Table of calculated refractive index at 193 nm and onset of strong absorption for crystals that contain oxygen

The table below lists the refractive index at 193 nm and onset of strong absorption of 15 crystals that contain oxygen, calculated at the r2SCAN (shifted to the DD-RSH-CAM gap) level with VASP.

```
crystal    structure  refractive index at 193 nm  onset of absorption above 10 per μm (eV)
SiO2          P3_221                       1.478                                      12.4
LiO         P4_2/mnm                       1.502                                       9.5
BeO         P4_2/mnm                       1.626                                      11.9
BaHfP2O8       P-3m1                       1.679                                       9.2
Li8GeSnO8       Amm2                       1.777                                       7.4
BaHfN2O8       P-3m1                       1.810                                       8.3
Li2TaBiO6         R3                       1.919                                       4.3
BaHfSb2O8      P-3m1                       1.977                                       6.9
Ca2GeO4       I4/mmm                       1.988                                       7.8
Li3NbO4        I-43m                       2.240                                       7.4
Sr2TaAlO6      Fm-3m                       2.346                                       7.1
Y2TaNbO8          P2                       2.486                                       6.9
TeO2        P4_12_12                       2.602                                       5.1
TaNbIn2O8         P2                       2.836                                       6.4
TaNbAl2O8         P2                       2.876                                       6.4
```

Across the table, the onset of strong absorption generally runs opposite to the refractive index at 193 nm: where the refractive index at 193 nm is higher, the onset of strong absorption is usually lower. Not all pairs follow the trend. For Y2TaNbO8, the refractive index at 193 nm is higher than for Li2TaBiO6 (2.486 against 1.919), while the onset of strong absorption of Y2TaNbO8 (6.9 eV) is higher than that of Li2TaBiO6 (4.3 eV). For the 4 crystals that contain niobium, the mean refractive index at 193 nm amounts to 2.610, whereas the other crystals have a mean of 1.882.